## Computed formation energy and mean nearest-neighbour distance for crystals of four elements

The formation energy and mean nearest-neighbour distance of 8 crystals of four elements were calculated with PBE in VASP, and the results are collected in the following table.

| crystal | structure | formation energy (eV/atom) | mean nearest-neighbour distance (Å) |
|---|---|---|---|
| Si5Ge2PbC4 | Pmm2 | 0.43 | 2.08 |
| Cs2AlCuI6 | Fm-3m | -0.95 | 3.10 |
| ScAlInN3 | Cc | -0.94 | 1.99 |
| Na2LiAg2F5 | Imm2 | -2.01 | 2.28 |
| MnFeNi4Pt2 | Pmm2 | -0.20 | 2.54 |
| CrCo2WO8 | P2 | -1.57 | 1.88 |
| Ti2CoNiGe2 | Pmn2_1 | -0.64 | 2.45 |
| ZrHfRe2Si2 | Amm2 | -0.78 | 2.59 |

Si5Ge2PbC4 and Na2LiAg2F5 mark the two ends of the formation energy range, at 0.43 eV/atom and -2.01 eV/atom respectively. The formation energy shows no systematic dependence on the mean nearest-neighbour distance for these crystals.